### Surface energy and mean nearest-neighbour distance of films that contain aluminium

The calculations used PET-OMAD-S+D3(BJ) in UPET and cover 18 films that contain aluminium. For each, the table gives the surface energy and mean nearest-neighbour distance.

| crystal | crystal structure | film | surface energy (J/m²) | mean nearest-neighbour distance (Å) |
|---|---|---|---|---|
| GaAlSb2(110) | I-42d | 17.4 Å | 0.82 | 2.620 |
| GaAlN2(11-20) | P3m1 | 4.7 Å | 2.56 | 1.845 |
| YScAlN3(11-20) | P3m1 | 9.5 Å | 2.73 | 2.046 |
| AlB2N3(100) | I-4m2 | 5.4 Å | 1.40 | 1.499 |
| GaAlAs2(11-20) | R3m | 10.1 Å | 1.00 | 2.423 |
| Al5InP6(010) | Cm | 11.7 Å | 1.28 | 2.345 |
| AlBN2(010) | Pmc2_1 | 15.0 Å | 3.25 | 1.649 |
| Al2CS(11-20) | R3m | 5.2 Å | 1.67 | 1.987 |
| Al3Ga2As3P2(11-20) | R3m | 7.9 Å | 1.07 | 2.375 |
| AlGa2Sb3(100) | I-4m2 | 8.8 Å | 0.80 | 2.629 |
| AlGaPN(11-20) | P3m1 | 5.2 Å | 1.10 | 1.978 |
| GaAlP2(11-20) | P3m1 | 9.6 Å | 1.16 | 2.322 |
| Al2GaAs3(11-20) | P3m1 | 10.1 Å | 1.02 | 2.423 |
| Al3Sb2P(100) | Imm2 | 8.4 Å | 0.92 | 2.438 |
| AlSb(110) | zinc blende | 10.9 Å | 0.86 | 2.630 |
| Al2PN(11-20) | P3m1 | 5.2 Å | 1.13 | 1.964 |
| Al2Fe(101) | I4/mmm | 14.0 Å | 3.04 | 2.416 |
| AlGa2P3(100) | I-4m2 | 7.7 Å | 1.22 | 2.320 |

On the whole, the mean nearest-neighbour distance and the surface energy move in opposite directions, with a larger mean nearest-neighbour distance mostly matching a lower surface energy. Al2Fe(101) and Al2PN(11-20) run against this tendency. Al2Fe(101) has the larger mean nearest-neighbour distance of the two (2.416 Å against 1.964 Å), yet its surface energy is higher (3.04 J/m² against 1.13 J/m²).

GaAlAs2(11-20) and Al2Fe(101) have nearly the same mean nearest-neighbour distance, 2.423 Å and 2.416 Å, but their surface energy differs clearly, 1.00 J/m² against 3.04 J/m². The surface energy is highest for AlBN2(010) and lowest for AlGa2Sb3(100). The 4 crystals that contain antimony have a mean surface energy of 0.85 J/m², compared with 1.69 J/m² for the others.